Minimum direct gap and ionisation energy in films that contain cadmium

This table gives calculated values of the minimum direct gap and ionisation energy for 19 films that contain cadmium. The calculations were carried out with r2SCAN in the unnamed code.

| crystal | crystal structure | film | minimum direct gap (eV) | ionisation energy (eV) |
|---|---|---|---|---|
| CdO(10-10) | wurtzite | 12.6 Å | 0.5 | 5.67 |
| BaCd2As2(10-11) | P-3m1 | 6.9 Å | 0.8 | 4.34 |
| CdSiP2(110) | I-42d | 6.0 Å | 0.8 | 5.52 |
| SrCdSnH2(11-20) | P3m1 | 9.5 Å | 0.9 | 4.33 |
| CdSn4Se5(100) | I4/m | 9.3 Å | 1.1 | 4.58 |
| Ba2CdAs2(100) | Cmc2_1 | 4.6 Å | 1.3 | 2.56 |
| InCdAgSe3(010) | Cm | 6.4 Å | 1.5 | 5.69 |
| Zn4CdTeSe4(010) | Imm2 | 6.2 Å | 1.5 | 5.18 |
| CdSe(10-10) | wurtzite | 11.4 Å | 1.6 | 5.96 |
| Cd4HgTe4Se(100) | Imm2 | 9.1 Å | 1.6 | 5.56 |
| CdGeN2(010) | Pna2_1 | 6.9 Å | 1.6 | 5.85 |
| ZnCdO2(110) | – | 9 Å, Cd at the surface | 1.8 | 4.89 |
| CdS(10-10) | wurtzite | 10.7 Å | 1.9 | 6.19 |
| Zn2CdSe3(10-10) | P6_3mc | 7.1 Å | 1.9 | 5.83 |
| Cd3SeS2(100) | Imm2 | 6.3 Å | 2.1 | 6.03 |
| MgCd4Te4S(010) | Cm | 9.1 Å | 2.1 | 5.79 |
| ZnCdSe2(11-20) | P3m1 | 8.2 Å | 2.2 | 6.10 |
| ZnCd2Te3(100) | Imm2 | 4.5 Å | 2.5 | 5.61 |
| Zn6Cd2SeS7(11-20) | – | 8 Å, Se at the surface | 2.7 | 6.39 |

Crystals with a larger minimum direct gap tend to have a higher ionisation energy as well, although the relation is not strict. Not every pair follows this rule. With 2.5 eV against 1.6 eV, ZnCd2Te3(100) has a larger minimum direct gap than CdSe(10-10), but its ionisation energy is lower: 5.61 eV compared with 5.96 eV.